# Properties of crystals of two elements: Poisson's ratio, shear modulus, formation energy and elastic constant C44

The table below lists the Poisson's ratio, shear modulus, formation energy and elastic constant C44 of 11 crystals of two elements, calculated with r2SCAN+rVV10 in VASP.

| crystal | structure | Poisson's ratio | shear modulus (GPa) | formation energy (eV/atom) | C44 (GPa) |
|---|---|---|---|---|---|
| SiH | P-3m1 | 0.186 | 20.81 | 0.046 | 10.0 |
| SnSb | rock salt | 0.281 | 31.32 | -0.001 | 20.4 |
| WTe2 | P6_3/mmc | 0.185 | 32.35 | -0.080 | 19.2 |
| InSb | zinc blende | 0.290 | 22.41 | -0.202 | 29.7 |
| FeCo | CsCl type | 0.260 | 115.34 | -0.226 | 148.0 |
| AlCo | CsCl type | 0.225 | 136.53 | -0.566 | 166.4 |
| LaB6 | Pm-3m | 0.195 | 139.28 | -0.634 | 96.3 |
| Al2Ru | I4/mmm | 0.202 | 139.47 | -0.748 | 186.2 |
| ZrC | rock salt | 0.201 | 174.79 | -1.082 | 165.8 |
| SnO | P4/nmm | 0.228 | 30.42 | -1.452 | 33.0 |
| ZrN | rock salt | 0.254 | 158.70 | -2.072 | 124.3 |

For the crystals listed, the shear modulus varies without any clear dependence on the Poisson's ratio. A similar Poisson's ratio, 0.225 for AlCo and 0.228 for SnO, does not imply a similar shear modulus here, since the values are 136.53 GPa and 30.42 GPa. At 0.290, InSb has the highest Poisson's ratio in the table, and WTe2, at 0.185, has the lowest.